The densities of states near the Fermi level given here for 15 crystals that contain indium came from PBEsol+D3(BJ) calculations run in GPAW 26.7.0. Before these calculations, all structures were relaxed with r2SCAN. Unlike the other columns, the mean atomic mass came directly from the formula of each crystal.

```
crystal     structure  mean atomic mass (u)  DOS within 0.2 eV of the Fermi level (states/eV per atom)
Li3In2           R-3m                 50.09                                                       0.21
In2CdSnO6       P-6m2                 55.68                                                       0.09
LiInPb2O6       P-31m                 63.22                                                       0.61
AlIn2SbN2        P3m1                 67.73                                                       0.22
AlIn2SbP2        P3m1                 73.39                                                       0.05
GaInSbP          P3m1                 84.32                                                       0.15
In2B2Sb3As       Pmm2                 86.43                                                       0.16
GaIn             Aem2                 92.27                                                       0.23
In2Cu3Bi         Amm2                104.88                                                       0.34
GaIn2Te2Se       Immm                105.59                                                       0.37
In2SbAs           R3m                106.58                                                       0.04
InAg             P4mm                111.34                                                       0.40
InAg             R-3m                111.34                                                       0.37
GaIn3Te4         Pmmm                115.57                                                       0.46
In2BiP            R3m                117.40                                                       0.15
```

LiInPb2O6 came out with the highest density of states near the Fermi level (0.61 states/eV per atom), while In2SbAs had the lowest (0.04 states/eV per atom). Across these crystals, the mean atomic mass and the density of states near the Fermi level varied without any clear relation to each other. Of the crystals in the table, 5 contain antimony. Their mean density of states near the Fermi level was 0.12 states/eV per atom, against 0.32 states/eV per atom for the others. Although In2Cu3Bi and In2SbAs were close in mean atomic mass, at 104.88 u and 106.58 u, their densities of states near the Fermi level of 0.34 states/eV per atom and 0.04 states/eV per atom were clearly apart.